Values of maximum atomic spin moment and density of states near the Fermi level are given for 11 films that contain nickel. All were calculated with PBE in Quantum ESPRESSO 7.5.

| crystal | crystal structure | film | max. spin moment of an atom (μB) | DOS within 0.2 eV of the Fermi level (states/eV per atom) |
|---|---|---|---|---|
| CdNiSe2(11-20) | R3m | 8.2 Å | 0.331 | 0.8 |
| Ni2Cu3(001) | – | 13 Å, Ni at the surface | 0.414 | 1.1 |
| Ni3Ir(11-20) | R-3m | 6.5 Å | 0.725 | 1.9 |
| Ni2Au(100) | C2/m | 19.6 Å | 0.738 | 1.5 |
| Ni2AuIr(110) | Pmmm | 6.5 Å | 0.825 | 1.5 |
| NiPt(110) | – | 8 Å, Pt at the surface | 0.863 | 1.6 |
| Ni3Pt2(100) | C2/m | 7.5 Å | 0.901 | 1.7 |
| FeNi(110) | P4/nmm | 5.3 Å | 2.967 | 1.2 |
| FeNi2Pt(11-20) | P-6m2 | 6.6 Å | 3.024 | 1.1 |
| Fe2Ni9Pt(0001) | P-3m1 | 12.4 Å | 3.080 | 1.1 |
| MnNi(110) | CsCl type | 6.2 Å | 3.627 | 0.7 |

The data give no consistent trend of density of states near the Fermi level with maximum atomic spin moment. Across the table, the density of states near the Fermi level ranges from 0.7 states/eV per atom for MnNi(110) to 1.9 states/eV per atom for Ni3Ir(11-20).